## Table of minimum direct gap and ionisation energy for films with (11-20) faces

For 11 films with (11-20) faces, minimum direct gap and ionisation energy were computed at the HSEsol level with VASP, as listed below. All geometries come from a prior relaxation with PBE.

```
crystal            crystal structure    film  minimum direct gap (eV)  ionisation energy (eV)
CsNaF2(11-20)                   R-3m   7.6 Å                      6.3                    7.15
NaYbS2(11-20)                   R-3m   3.9 Å                      4.0                    6.49
Al2InP3(11-20)                  P3m1   4.0 Å                      3.0                    6.35
Al2AsP(11-20)                    R3m  11.9 Å                      2.2                    5.99
HgZnTe2(11-20)                  P3m1   9.0 Å                      1.8                    5.80
AlIn2As3(11-20)                 P3m1   4.3 Å                      2.4                    5.77
B2PN(11-20)                      R3m   7.3 Å                      1.8                    5.54
GaIn2SbAs2(11-20)               P3m1   4.4 Å                      2.1                    5.49
GaInSb2(11-20)                   R3m   4.5 Å                      1.8                    5.31
Al2CS(11-20)                     R3m  13.8 Å                      1.6                    5.28
Ge2SnTeSe2(11-20)               P3m1   8.3 Å                      1.3                    5.25
```

The ionisation energy and the minimum direct gap tend to increase together across the table. The trend breaks for HgZnTe2(11-20) and GaIn2SbAs2(11-20). Although the ionisation energy of HgZnTe2(11-20) is higher, at 5.80 eV against 5.49 eV, its minimum direct gap of 1.8 eV is smaller than the 2.1 eV of GaIn2SbAs2(11-20).